### Table of density of states near the Fermi level and outward shift of the neighbours: point defects in crystals that contain silicon

This table covers 12 point defects in crystals that contain silicon. Their density of states near the Fermi level and outward shift of the neighbours come from PBEsol calculations run in VASP 6.6.1.

| crystal | crystal structure | defect | DOS within 0.4 eV of the Fermi level (states/eV per atom) | mean outward shift of neighbours (Å) |
|---|---|---|---|---|
| TiNiSi2 | Pmmn | Ti-on-Ni antisite, cell of 32 atoms | 0.51 | 0.05 |
| Cr3Si | Pm-3n | Cr-on-Si antisite, cell of 32 atoms | 0.77 | 0.00 |
| CoNi3Si8 | I4/mmm | Co-on-Si antisite, cell of 24 atoms | 0.35 | 0.10 |
| Si5GeSn2 | R3m | Sn-on-Ge antisite, cell of 32 atoms | 0.08 | 0.11 |
| Pt2SiGe | Pmma | Ge-on-Pt antisite (next to 2 Ge and 4 Si), cell of 32 atoms | 0.31 | 0.05 |
| Ta2Si | I4/mcm | Ta vacancy, cell of 23 atoms | 0.58 | -0.02 |
| Co3PdSi4 | R3 | Co-on-Pd antisite, cell of 32 atoms | 0.34 | -0.06 |
| LaPt2Si | R-3m | La vacancy, cell of 31 atoms | 0.49 | 0.00 |
| MoSiC2 | R3m | C-on-Mo antisite, cell of 28 atoms | 0.42 | -0.22 |
| HfTi2NbSi8 | Pm | Si vacancy (site 1 of 8), cell of 23 atoms | 0.28 | -0.07 |
| Si4Ge5Sn | R3m | Ge vacancy (site 4 of 5), cell of 29 atoms | 0.20 | -0.60 |
| Ta3Ni2Si | Fd-3m | Ta-on-Ni antisite, cell of 24 atoms | 0.85 | 0.06 |

In this table, the outward shift of the neighbours and the density of states near the Fermi level show no clear relation.